A table of defect formation energy and gap between filled and empty levels for point defects in crystals that contain selenium

What we had here were 14 point defects in crystals that contain selenium, and for each of them we calculated the defect formation energy and gap between filled and empty levels with PBEsol, using VASP 6.6.1.

\begin{tabular}{lrrrr}
\hline
crystal & crystal structure & defect & defect formation energy (eV) & gap between filled and empty levels (eV) \\
\hline
WMoSe4 & – & W vacancy, sheet, cell of 35 atoms & 5.8 & 0.00 \\
GaSe & – & Ga-on-Se antisite, sheet, cell of 32 atoms & 4.0 & 0.29 \\
Zn6Se5S & P3m1 & Se vacancy (site 2 of 5), cell of 35 atoms & 3.5 & 1.41 \\
TaNbWSe4S2 & – & Se vacancy (site 2 of 4), sheet, cell of 26 atoms & 2.8 & 0.00 \\
Cd2SeS & R3m & S vacancy (site 1 of 2), cell of 31 atoms & 2.7 & 0.96 \\
ZnCu2SnSe2S2 & Fmm2 & S vacancy, cell of 31 atoms & 2.0 & 0.03 \\
CdHgTeSe & Pmm2 & Te-on-Hg antisite, cell of 32 atoms & 1.9 & 0.00 \\
HgCdSe2 & Cm & Se vacancy (site 4 of 6), cell of 23 atoms & 1.6 & 0.49 \\
BeSe & wurtzite & Be vacancy, −3\% biaxial strain in the (0001) plane, cell of 35 atoms & 1.6 & 0.00 \\
Zn2TeSe & P3m1 & Se interstitial, +3\% biaxial strain in the (0001) plane, cell of 37 atoms & 1.3 & 0.55 \\
Cd5HgSe3S3 & P3m1 & Cd interstitial, cell of 37 atoms & 0.9 & 0.55 \\
ZnSe & zinc blende & Li interstitial, cell of 33 atoms & 0.6 & 0.00 \\
Cd4SeS3 & P3m1 & S-on-Se antisite, cell of 32 atoms & -0.2 & 0.77 \\
Zn2CdSeS2 & Imm2 & Zn-on-Cd antisite, cell of 30 atoms & -0.3 & 1.20 \\
\hline
\end{tabular}

Here defect formation energy did not follow gap between filled and empty levels in either direction in any clear way. For defect formation energy, the range ran from -0.3 eV for the Zn-on-Cd antisite in Zn2CdSeS2 up to 5.8 eV for the W vacancy in WMoSe4. The 6 crystals that contain cadmium had a mean defect formation energy of 1.1 eV, compared with 2.7 eV for the others. For the defects, we used neutral charge states and energies relative to the pure elements, with which atoms were exchanged.